**Comparing distance to the site's neighbours and change in volume per atom in silicon-doped crystals**

Each row is one of 6 silicon-doped crystals, with its distance to the site's neighbours and change in volume per atom as calculated with PET-OMat-S in UPET.

```
crystal      crystal structure                      defect  mean distance to neighbours (Å)  change in volume (%)
NbAsO5                  P4/nmm  Si-doped, cell of 28 atoms                            1.639                −1.515
BaSb2O6                  P-31m  Si-doped, cell of 27 atoms                            1.832                −3.709
GaInCu2O4                P-3m1  Si-doped, cell of 32 atoms                            1.882                −1.481
ZnS                     P6_3mc  Si-doped, cell of 48 atoms                            2.407                 0.685
AlGa2In2Sb5               Imm2  Si-doped, cell of 30 atoms                            2.659                 0.035
LaScAl4                   Pmma  Si-doped, cell of 24 atoms                            2.741                −0.929
```

Most of the time, the crystal with the larger change in volume per atom is also the one with the larger distance to the site's neighbours. One exception is Si-doped ZnS against Si-doped LaScAl4: Si-doped ZnS has the larger change in volume per atom (0.685 % against −0.929 %), yet its distance to the site's neighbours is smaller, 2.407 Å against 2.741 Å.